**Maximum atomic spin moments, calculated for crystals that contain copper**

For 13 crystals that contain copper, maximum atomic spin moments were calculated with vdW-DF-cx in SIESTA, and the table gives the results. Mean atomic mass needs no calculation and is derived from the formula.

| crystal | max. spin moment of an atom (μB) | mean atomic mass (u) |
|---|---|---|
| Cu2SiO4 (I4_1/amd) | 0.0 | 31.31 |
| MnCuO2 (P-1) | 3.5 | 37.62 |
| FeCuO2 (C2/m) | 3.5 | 37.85 |
| NiCuO2 (C2/m) | 0.7 | 38.56 |
| CuGeO2 (Cm) | 0.0 | 42.04 |
| InCuF4 (R-3m) | 0.1 | 42.39 |
| RbVCuN2 (P-4m2) | 1.0 | 45.59 |
| RbMnCuN2 (P-4m2) | 2.9 | 46.39 |
| Sr2CuWO6 (I4/m) | 0.0 | 51.86 |
| TlCuF4 (R-3m) | 0.4 | 57.32 |
| FeCu (P4/mmm) | 2.5 | 59.70 |
| CoCu2 (I4/mmm) | 1.5 | 62.01 |
| FeCoCuPd (Pmmm) | 2.9 | 71.19 |

No clear link between mean atomic mass and maximum atomic spin moment appears here. Averaged over the 3 crystals that contain iron, the maximum atomic spin moment is 3.0 μB, against 1.0 μB for the rest.

Some of these crystals exist only on paper, and calculations like these do not tell whether all of them can be made.